### Calculated minimum optical phonon frequency and density of crystals of four elements

The table below lists the minimum optical phonon frequency and density of 6 crystals of four elements, all calculated with PBE+D3(BJ) in VASP.

| crystal | structure | min. optical phonon at Γ (cm⁻¹) | density (g/cm³) |
|---|---|---|---|
| KLiH2O2 | C2 | -170.9 | 1.770 |
| SrPbAsI | Pmm2 | -30.4 | 4.550 |
| CuSbPBr | P3m1 | 33.4 | 5.709 |
| SnPbBiP | R3m | 27.2 | 6.304 |
| InBiTeSe2 | R3m | 44.1 | 7.139 |
| WMoTeSe3 | P3m1 | 29.5 | 8.553 |

Among these crystals, the highest density belongs to WMoTeSe3 (8.553 g/cm³) and the lowest density to KLiH2O2 (1.770 g/cm³). In most cases, a crystal with a higher density also has a higher minimum optical phonon frequency. SnPbBiP and CuSbPBr run against this tendency: the density of SnPbBiP is higher (6.304 g/cm³ against 5.709 g/cm³), yet its minimum optical phonon frequency is lower (27.2 cm⁻¹ against 33.4 cm⁻¹).

Imaginary phonon frequencies appear in the table with a negative sign. Their presence indicates that the structure, as given, is not a stable form.